## Computed density, formation energy and density of states near the Fermi level of selected crystals that contain nitrogen

The following values of the density, formation energy and density of states near the Fermi level refer to 9 crystals that contain nitrogen and were obtained from r2SCAN calculations performed with the unnamed code.

| crystal | density (g/cm³) | formation energy (eV/atom) | DOS within 0.2 eV of the Fermi level (states/eV per atom) |
|---|---|---|---|
| ZrNb3N4 (P-6m2) | 8.07 | −1.438 | 0.220 |
| ZrCrN2 (P-3m1) | 6.59 | −1.093 | 0.245 |
| NbN (wurtzite) | 6.76 | −0.901 | 0.255 |
| ZrHfNbN3 (Imm2) | 9.75 | −1.671 | 0.302 |
| TaMo3N4 (P-3m1) | 10.71 | −0.631 | 0.338 |
| TiTa2CN2 (Pm) | 11.01 | −1.051 | 0.339 |
| HfNb2WN4 (P-6m2) | 11.69 | −1.086 | 0.360 |
| HfTi4N4 (I4/m) | 7.18 | −1.772 | 0.479 |
| V3CN2 (Immm) | 6.11 | −0.983 | 0.706 |

Of all entries, the density of states near the Fermi level is highest for V3CN2 and lowest for ZrNb3N4, the values being 0.706 states/eV per atom and 0.220 states/eV per atom respectively. The values of the density of states near the Fermi level and of the formation energy appear largely unrelated in the present selection. Averaged over the 3 crystals that contain zirconium, the density of states near the Fermi level is 0.256 states/eV per atom. For the others it is 0.413 states/eV per atom. Calculations of this kind do not establish whether all of these crystals can be made, and some of them exist only on paper.